# Calculated maximum atomic spin moment and degree of spin polarisation near the Fermi level of crystals that contain germanium

In this example we consider 9 crystals that contain germanium. For each of them the maximum atomic spin moment and degree of spin polarisation near the Fermi level were calculated at the LDA level using GPAW, and the results are collected in the following table. The geometry of each crystal was fixed in advance by a relaxation with rev-vdW-DF2.

| crystal | structure | max. spin moment of an atom (μB) | degree of spin polarisation (%) |
|---|---|---|---|
| MnGeSeS | Pm | 4.09 | 5.52 |
| MnIn2GeTe5 | P3m1 | 3.73 | 6.84 |
| Mn2Ge2TeSe3 | Pm | 4.11 | 10.59 |
| MnGa2GeTe5 | P3m1 | 3.32 | 13.07 |
| VGe2Bi | R3m | 1.01 | 16.75 |
| Ni2Ge2O5 | P-3m1 | 0.84 | 26.17 |
| Mo2GePbTe6 | R3 | 1.64 | 56.42 |
| Mn2Ge2O5 | P-3m1 | 2.64 | 68.20 |
| V2Ge2Te5 | P-3m1 | 1.92 | 95.96 |

Of the crystals in the table, V2Ge2Te5 has the highest degree of spin polarisation near the Fermi level, 95.96 %, and MnGeSeS has the lowest, 5.52 %. When we compare degree of spin polarisation near the Fermi level and maximum atomic spin moment, we find that they tend to move in opposite directions: a higher degree of spin polarisation near the Fermi level mostly goes with a smaller maximum atomic spin moment. Not every crystal fits this picture. For Mn2Ge2O5 the degree of spin polarisation near the Fermi level is 68.20 %, which is higher than the 16.75 % of VGe2Bi, but for VGe2Bi the maximum atomic spin moment is 1.01 μB, and that of Mn2Ge2O5, 2.64 μB, is larger. The same kind of deviation appears for V2Ge2Te5 and Ni2Ge2O5. The degree of spin polarisation near the Fermi level is higher for V2Ge2Te5 (95.96 %) than for Ni2Ge2O5 (26.17 %), and yet V2Ge2Te5 has the larger maximum atomic spin moment, 1.92 μB compared with 0.84 μB. If we separate the 5 crystals that contain manganese from the rest, we find an average degree of spin polarisation near the Fermi level of 20.84 % for this group and 48.83 % for the remaining crystals. Whether all of these crystals can be made is a question that calculations of this kind do not answer. Some of them exist only on paper.